**A comparison of band gap and formation energy among crystals that contain calcium**

This screening covered 11 crystals that contain calcium. Their band gap and formation energy were computed with r2SCAN in GPAW and are collected in the table. The mean atomic mass is not a calculated result. It follows directly from the chemical formula.

```
crystal     structure  mean atomic mass (u)  band gap (eV)  formation energy (eV/atom)
CaAuSb         P6_3mc                   120            0.0                       −0.93
BaCaPd4Sb4     I4/mmm                   109            0.0                       −0.69
CaTe2            Pa-3                    98            2.1                       −1.21
CaI2           rutile                    98            3.8                       −2.00
CaAs3            C2/m                    66            0.0                       −0.68
CaAlIn           Imma                    61            0.0                       −0.39
Ca2TaBiO6        Amm2                    57            3.5                       −2.60
BaCaZr2O6       I-42m                    46            4.2                       −3.55
CaHfAl2O6         R32                    37            4.5                       −3.31
Ca3P2           P-3m1                    36            1.7                       −1.31
CaCdC2O6       P2_1/c                    27            4.4                       −1.96
```

The highest formation energy in the table, −0.39 eV/atom, is found for CaAlIn. At the other end, BaCaZr2O6 has the lowest formation energy, −3.55 eV/atom. There is a general trend for the formation energy to fall as the band gap rises, although it does not hold for every crystal. The trend has exceptions. CaCdC2O6 has a larger band gap than Ca2TaBiO6 (4.4 eV against 3.5 eV), yet its formation energy, −1.96 eV/atom, is higher than that of Ca2TaBiO6, −2.60 eV/atom. For the other crystals the mean formation energy is −1.03 eV/atom, whereas the 4 crystals that contain oxygen average −2.85 eV/atom.